# Debye temperature, Poisson's ratio and volume per atom for a set of crystals of four elements

We calculate the Debye temperature, Poisson's ratio and volume per atom of 10 crystals of four elements with PET-OMAD-S, using UPET, and collect the values in the table below.

```
crystal,elastic Debye temperature (K),Poisson's ratio,volume per atom (Å³)
AlGaCu10Hg4 (Cmmm),218.37,0.39,13.856
Co4CuPt3O8 (R-3m),475.14,0.32,9.930
Nb2V2CN3 (P4mm),652.49,0.31,9.717
AlGaSbN (Pmm2),317.80,0.31,18.233
La2Al4Cu3Ag3 (Amm2),308.06,0.30,18.042
MgZnAl4O8 (F-43m),788.92,0.27,9.505
Mg2Cu2SnSb (P-4m2),314.25,0.27,19.368
Si3Ge3SnC (Cm),407.52,0.26,19.308
Ti2MoCN2 (I4/mmm),750.27,0.25,9.649
K2TaPO6 (Fm-3m),754.61,0.21,10.477
```

Mg2Cu2SnSb has the largest volume per atom in the table, 19.368 Å³, and MgZnAl4O8 has the smallest, 9.505 Å³. The volume per atom and the Debye temperature largely run against each other: a larger volume per atom usually comes with a lower Debye temperature. Compared with AlGaCu10Hg4, Si3Ge3SnC has a larger volume per atom, 19.308 Å³ against 13.856 Å³, but a Debye temperature that is higher, 407.52 K against 218.37 K. Another exception appears with K2TaPO6 and Nb2V2CN3. The volume per atom of K2TaPO6 is larger, 10.477 Å³ compared with 9.717 Å³ for Nb2V2CN3, but its Debye temperature (754.61 K) is higher than that of Nb2V2CN3 (652.49 K). Of the crystals in the table, 3 contain oxygen. Their mean volume per atom is 9.971 Å³, that of the others 15.453 Å³.